This table gives effective hole mass, minimum direct gap and effective electron mass for 12 crystals that contain aluminium. Calculations done in GPAW at the PW91 level. Note on geometry. Relaxed earlier with PBEsol, a different method. Not computed: mean atomic mass. It is fixed by the formula.

| crystal | mean atomic mass (u) | hole mass (mₑ) | minimum direct gap (eV) | electron mass (mₑ) |
|---|---|---|---|---|
| AlInO3 (R-3c) | 37.96 | 6.13 | 2.197 | 0.286 |
| ScAl2GaN4 (P3m1) | 28.08 | 0.86 | 3.162 | 0.955 |
| AlGaIn2S6 (P-6m2) | 51.87 | 0.82 | 0.411 | 0.096 |
| GaAl3N4 (Cm) | 25.84 | 0.68 | 3.584 | 0.277 |
| GaAlN2 (Pmn2_1) | 31.18 | 0.62 | 3.040 | 0.259 |
| AlGa2N3 (P3m1) | 34.74 | 0.61 | 2.506 | 0.230 |
| AlGa2N3 (P6_3mc) | 34.74 | 0.59 | 2.643 | 0.221 |
| Al2CdTe2Se2 (C2) | 82.79 | 0.33 | 1.602 | 0.192 |
| Al4Ga4As5P3 (Pm) | 53.40 | 0.24 | 1.104 | 0.151 |
| AlIn2N3 (Imm2) | 49.77 | 0.23 | 0.591 | 0.098 |
| Al2SbAs (C222) | 62.66 | 0.21 | 1.151 | 0.199 |
| AlGa2As2P (I-4m2) | 57.87 | 0.18 | 1.350 | 0.086 |

Effective hole mass runs from 0.18 mₑ for AlGa2As2P up to 6.13 mₑ for AlInO3. Most crystals here follow one pattern. The larger the effective hole mass, the larger the effective electron mass. A few break it. AlGaIn2S6 is an exception with respect to AlGa2N3 (P6_3mc). Its effective hole mass is larger (0.82 mₑ against 0.59 mₑ), but its effective electron mass is smaller (0.096 mₑ against 0.221 mₑ). Mean effective hole mass for the 3 crystals that contain indium: 2.39 mₑ. For the rest: 0.48 mₑ.